The values of minimum direct gap, ionisation energy and electron affinity in the table come from LDA calculations in GPAW on 10 sheets that contain sulfur. We take the crystal structures as relaxed with rev-vdW-DF2 and do not relax them again.

| crystal | form | minimum direct gap (eV) | ionisation energy (eV) | electron affinity (eV) |
|---|---|---|---|---|
| CdSnP2S6 | single layer | 2.1 | 5.811 | 3.949 |
| SnPS3 | single layer | 1.7 | 5.803 | 4.195 |
| MoS2 | 2 layers | 1.7 | 5.735 | 4.501 |
| PtSeS | single layer | 1.6 | 6.079 | 4.678 |
| Mo2SeS3 | 2 layers | 1.5 | 5.936 | 4.713 |
| GeS | 5 layers | 1.2 | 5.098 | 3.929 |
| Sc2Ge2S5 | single layer | 1.0 | 6.288 | 5.301 |
| PtSnS4 | 3 layers | 1.0 | 6.165 | 5.397 |
| PdS2 | 3 layers | 0.9 | 5.295 | 5.012 |
| PtS2 | 4 layers | 0.9 | 5.683 | 5.228 |

Where the minimum direct gap is larger, the electron affinity is usually smaller. An exception is MoS2, whose minimum direct gap of 1.7 eV is larger than that of GeS (1.2 eV), while its electron affinity, 4.501 eV, is larger than that of GeS, 3.929 eV.